This table brings together 6 point defects in crystals that contain antimony and their outward shift of the neighbours and maximum shift of a host atom. The numbers come from PBEsol+D3(BJ) calculations run in SIESTA.

```
crystal,crystal structure,defect,mean outward shift of neighbours (Å),max. shift of a host atom (Å)
BiSbTe3,R-3m,"Bi-on-Sb antisite, cell of 30 atoms",0.051,0.068
KMgSb,P4/nmm,"Mg vacancy, cell of 23 atoms",-0.021,0.098
Sb4Te5Se,–,"Sb vacancy (next to 1 Se and 5 Te), sheet, cell of 19 atoms",-0.129,1.137
BiSb3Te3Se3,–,"Se vacancy (next to 1 Bi and 5 Sb), sheet, cell of 19 atoms",-0.160,0.260
Ga6Sb2As3P,Cm,"Ga vacancy (next to 1 As, 2 P and 1 Sb), cell of 23 atoms",-0.260,0.664
Al3In3Sb4P2,P3m1,"P vacancy (site 2 of 2), cell of 35 atoms",-0.380,0.770
```

The outward shift of the neighbours ranges from −0.380 Å for the P vacancy in Al3In3Sb4P2 up to 0.051 Å for the Bi-on-Sb antisite in BiSbTe3. As a rule of thumb, the maximum shift of a host atom tends to be smaller where the outward shift of the neighbours is larger. There are exceptions. Not every crystal fits, though. The Sb vacancy in Sb4Te5Se has a larger outward shift of the neighbours than the Ga vacancy in Ga6Sb2As3P (−0.129 Å against −0.260 Å), yet a larger maximum shift of a host atom (1.137 Å against 0.664 Å). On average, the outward shift of the neighbours is −0.079 Å for the 3 crystals that contain tellurium and −0.220 Å for the rest.